Table of minimum optical phonon frequency, maximum zone-centre phonon frequency without LO shift, elastic constant C44 and lattice parameter a for crystals of space group F-43m that contain platinum

This table holds calculated values of the minimum optical phonon frequency, maximum zone-centre phonon frequency without LO shift, elastic constant C44 and lattice parameter a for 11 crystals of space group F-43m that contain platinum. The calculations were done in UPET at the PET-OMat-S level.

| crystal | min. optical phonon at Γ (cm⁻¹) | max. phonon at Γ, no LO shift (cm⁻¹) | C44 (GPa) | a (Å) |
|---|---|---|---|---|
| YZrPt4 | -46 | 241.10 | 49 | 7.60 |
| GdMgHgPt | 42 | 180.28 | 1 | 7.00 |
| MnAlPtSn | 79 | 210.44 | 25 | 6.54 |
| ScAlCdPt | 93 | 263.25 | 59 | 6.61 |
| ZnNiAuPt | 95 | 178.80 | 87 | 6.14 |
| MnInNiPt | 100 | 181.94 | 63 | 6.27 |
| MnGaNiPt | 104 | 216.71 | 78 | 6.03 |
| FeCoPt2 | 106 | 175.75 | 52 | 6.09 |
| AlAgPtRu | 126 | 240.08 | 75 | 6.23 |
| AlNiCuPt | 129 | 280.81 | 95 | 5.94 |
| TiCoPtMo | 149 | 230.11 | 85 | 6.10 |

The highest elastic constant C44 in the table belongs to AlNiCuPt (95 GPa). The lowest elastic constant C44 belongs to GdMgHgPt (1 GPa). Crystals with a higher elastic constant C44 mostly have a smaller lattice parameter a, although this is a tendency rather than a strict rule. An exception appears with AlAgPtRu and FeCoPt2. The lattice parameter a of AlAgPtRu is larger (6.23 Å, against 6.09 Å for FeCoPt2), even though AlAgPtRu has the higher elastic constant C44 (75 GPa, against 52 GPa). A similar case involves ZnNiAuPt and MnGaNiPt. Comparing the two, ZnNiAuPt has the higher elastic constant C44 at 87 GPa, whereas MnGaNiPt has 78 GPa. Even so, the lattice parameter a of ZnNiAuPt is larger than that of MnGaNiPt, 6.14 Å against 6.03 Å. Imaginary phonon frequencies are written in the table as negative numbers. If any appear, the structure cannot be stable in this particular form.